**Results: minimum optical phonon frequency and formation energy of crystals that contain lithium**

Listed below are 16 crystals that contain lithium and their minimum optical phonon frequency and formation energy, each computed in VASP 6.6.1 with PBE.

| crystal | structure | min. optical phonon at Γ (cm⁻¹) | formation energy (eV/atom) |
|---|---|---|---|
| Li2TaNbO6 | C2 | 71.2 | -2.63 |
| LiAg3O2 | R-3m | 60.6 | -0.55 |
| Ca2Li2SbAs | Pmm2 | 25.0 | -0.84 |
| KLi6BiO6 | R-3m | 78.7 | -1.72 |
| K5LiSe3 | P-62m | 28.5 | -1.01 |
| LiO | P6_3/mmc | 127.5 | -1.44 |
| LiTa2AgO6 | Cmmm | -202.2 | -2.31 |
| LiCuBrCl | R3m | 51.2 | -1.08 |
| BaLiAs | P-6m2 | 76.1 | -0.95 |
| Li2HfWO6 | R3 | 139.5 | -2.62 |
| LiNO3 | R-3c | 114.7 | -0.98 |
| LiSbO2 | R-3m | -206.6 | -1.27 |
| LiNiClO6 | P312 | 158.0 | -0.24 |
| KLi2AuO2 | I4mm | -43.0 | -1.27 |
| Li2AgSb | Cmcm | 29.2 | -0.42 |
| NaLiSe | half-Heusler | 186.3 | -1.11 |

Of the crystals listed, NaLiSe has the highest minimum optical phonon frequency, 186.3 cm⁻¹, and LiSbO2 has the lowest minimum optical phonon frequency, -206.6 cm⁻¹. No clear relation between minimum optical phonon frequency and formation energy is apparent in this table. The 3 crystals that contain antimony have a mean minimum optical phonon frequency of -50.8 cm⁻¹, against 65.2 cm⁻¹ for the rest. Negative frequencies in the table below stand for imaginary phonon modes. A structure with such modes is not stable in the form in which it was computed.